**Exercise: Poisson's ratio and mean nearest-neighbour distance for a set of crystals of space group Immm**

Consider the following 10 crystals of space group Immm. Their Poisson's ratio and mean nearest-neighbour distance were calculated using the unnamed plane-wave code at the r2SCAN level, and the results are given in the table.

```
crystal      Poisson's ratio  mean nearest-neighbour distance (Å)
Li2NiO2               0.2746                               1.8999
Sc3Ga2N5              0.2702                               2.1534
VCu2                  0.3718                               2.4507
AlIn2Fe3Co6           0.2830                               2.4725
VNi2                  0.3224                               2.4943
VPd2                  0.3305                               2.6802
VPt2                  0.3021                               2.6879
KAg2Cl3               0.3859                               2.7566
InAs                  0.3018                               2.8412
Sn3Se2S               0.2657                               2.9500
```

The Poisson's ratio does not follow the mean nearest-neighbour distance in any obvious way here. No crystal in the table exceeds the mean nearest-neighbour distance of Sn3Se2S, which is 2.9500 Å, and none falls below that of Li2NiO2, which is 1.8999 Å.